The table lists mean nearest-neighbour distance, formation energy and lattice parameter c for 8 crystals of space group I-42d that contain arsenic, calculated with LDA in GPAW.

| crystal | mean nearest-neighbour distance (Å) | formation energy (eV/atom) | c (Å) |
|---|---|---|---|
| Ga2AsP | 2.3775 | −0.3497 | 11.057 |
| MgSiAs2 | 2.4062 | −0.3027 | 10.578 |
| In2AsP | 2.5422 | −0.2193 | 11.819 |
| ZnSiAs2 | 2.3672 | −0.1773 | 10.845 |
| In2SbAs | 2.6549 | −0.1461 | 12.396 |
| ZnGeAs2 | 2.4104 | −0.1327 | 11.091 |
| CdSiAs2 | 2.4123 | −0.0997 | 10.926 |
| In2BiAs | 2.6791 | −0.0742 | 12.537 |

On the whole, mean nearest-neighbour distance and lattice parameter c rise together in this table: where the mean nearest-neighbour distance is larger, the lattice parameter c is mostly larger too. A departure from this pattern is seen for MgSiAs2 and Ga2AsP. Their mean nearest-neighbour distances are 2.4062 Å and 2.3775 Å, so MgSiAs2 has the larger mean nearest-neighbour distance, but the lattice parameters c are 10.578 Å and 11.057 Å, so the lattice parameter c of MgSiAs2 is smaller. The mean lattice parameter c is 12.251 Å for the 3 crystals that contain indium and 10.899 Å for all other entries.